## Distance to the site's neighbours, maximum gap near the Fermi level and change in volume per atom of point defects in crystals that contain carbon

Below are 10 point defects in crystals that contain carbon. For each, the table gives distance to the site's neighbours, maximum gap near the Fermi level and change in volume per atom, calculated with GFN1-xTB in tblite.

\begin{tabular}{lrrrrr}
\hline
crystal & crystal structure & defect & mean distance to neighbours (Å) & max. gap near the Fermi level (eV) & change in volume (\%) \\
\hline
Si5SnC6 & Cm & 8.33\% B & 2.0367 & 2.242 & 1.72 \\
SiC7 & P-43m & P-doped, cell of 32 atoms & 1.9804 & 2.048 & 4.85 \\
Ge3C5 & P-43m & As-doped, cell of 64 atoms & 2.0238 & 1.536 & 0.06 \\
SiC5 & P3m1 & Al-doped, +0.75\% biaxial strain in the (0001) plane, cell of 54 atoms & 1.8935 & 1.360 & 1.74 \\
C & P6\_3/mmc & N-doped, cell of 48 atoms & 1.6150 & 4.532 & 0.63 \\
Si3SnC4 & R3m & In-doped, cell of 32 atoms & 2.1681 & 1.446 & 0.66 \\
Si5PbC6 & P3m1 & Al-doped, cell of 36 atoms & 2.1315 & 2.100 & 0.81 \\
Si4SnC5 & R3m & Ge-doped, cell of 70 atoms & 2.0300 & 1.830 & 0.20 \\
Si7SnC8 & F-43m & 3.12\% As & 2.2669 & 1.696 & 1.92 \\
SiC & P6\_3mc & 6.25\% N, −1.5\% biaxial strain in the (0001) plane & 1.9126 & 2.020 & 0.02 \\
\hline
\end{tabular}

Si7SnC8 with 3.12% As has the largest distance to the site's neighbours in the table, at 2.2669 Å. N-doped C has the smallest distance to the site's neighbours, at 1.6150 Å. Compare distance to the site's neighbours with change in volume per atom. No clear pattern emerges in this table.